# Mean nearest-neighbour distance, formation energy, minimum optical phonon frequency and maximum zone-centre phonon frequency without LO shift for a set of crystals that contain antimony

Listed here are 11 crystals that contain antimony with their mean nearest-neighbour distance, formation energy, minimum optical phonon frequency and maximum zone-centre phonon frequency without LO shift, each obtained from a PBEsol calculation in the unnamed code.

```
crystal	structure	mean nearest-neighbour distance (Å)	formation energy (eV/atom)	min. optical phonon at Γ (cm⁻¹)	max. phonon at Γ, no LO shift (cm⁻¹)
CaSbCN	R3m	1.742	-0.0392	66.8	1744.0
BiSbO4	P-4m2	2.173	-1.1107	-164.3	549.3
LaAg2SbSe2O2	P4mm	2.502	-1.2925	-96.2	410.9
NbSbS4	I-4	2.332	-0.3897	-40.5	397.6
Th2SbIO2	P4mm	2.674	-2.4949	78.7	397.0
Al2SbAs	R3m	2.526	-0.2432	42.2	362.0
GaIn4Sb2P3	Cm	2.535	-0.1336	28.3	329.8
Y2Mn2AlSb	Amm2	2.735	-0.2852	102.3	328.5
Al5InSb6	C222	2.678	-0.1107	47.2	327.5
In5SbAs2P2	Imm2	2.619	-0.1515	34.6	299.6
AuSb4	C2/c	2.800	0.0537	31.9	146.3
```

As a rule, a larger mean nearest-neighbour distance goes along with a lower maximum zone-centre phonon frequency without LO shift in this table. Against this trend, Th2SbIO2 has a larger mean nearest-neighbour distance than GaIn4Sb2P3 (2.674 Å and 2.535 Å), but its maximum zone-centre phonon frequency without LO shift of 397.0 cm⁻¹ is higher than the 329.8 cm⁻¹ of GaIn4Sb2P3. In the comparison of Y2Mn2AlSb with In5SbAs2P2, we found a further exception. Here Y2Mn2AlSb has the larger mean nearest-neighbour distance (2.735 Å versus 2.619 Å for In5SbAs2P2), and still its maximum zone-centre phonon frequency without LO shift is higher (328.5 cm⁻¹ versus 299.6 cm⁻¹). Among these crystals, CaSbCN has the highest maximum zone-centre phonon frequency without LO shift (1744.0 cm⁻¹) and AuSb4 the lowest (146.3 cm⁻¹). In the phonon table, negative frequencies stand for imaginary ones. Where they appear, the structure is not stable in this form.